The table lists the density of states near the Fermi level and Fermi velocity of 11 crystals of space group Pmmm, as calculated with revTPSS in VASP. The calculations were performed on structures previously relaxed at the r2SCAN level. The mean atomic mass is not a result of the calculations but follows directly from the formula.

| crystal | DOS within 0.2 eV of the Fermi level (states/eV per atom) | mean atomic mass (u) | mean Fermi velocity (×10⁵ m/s) |
|---|---|---|---|
| NiPtIr2 | 1.264 | 160 | 3.05 |
| TaCoIrRu | 0.820 | 133 | 3.95 |
| Fe2NiPt | 0.637 | 91 | 4.23 |
| Ti2SiGe | 0.585 | 49 | 3.68 |
| NbCoAgRh | 0.242 | 91 | 3.82 |
| ZrNbSiGe | 0.572 | 71 | 5.25 |
| Hf2SiGe | 0.446 | 114 | 4.80 |
| V2SiGe | 0.709 | 51 | 4.23 |
| NiPtRu2 | 1.426 | 114 | 2.97 |
| Co2NiPt | 0.951 | 93 | 3.21 |
| Ta2SiGe | 0.412 | 116 | 8.18 |

Among the crystals listed, Ta2SiGe has the highest Fermi velocity, at 8.18 ×10⁵ m/s, and NiPtRu2 the lowest, at 2.97 ×10⁵ m/s. Where the Fermi velocity is higher, the density of states near the Fermi level is, as a rule, lower. This tendency is not followed by ZrNbSiGe and NbCoAgRh. Although ZrNbSiGe has the higher Fermi velocity (5.25 ×10⁵ m/s against 3.82 ×10⁵ m/s), its density of states near the Fermi level is higher (0.572 states/eV per atom against 0.242 states/eV per atom).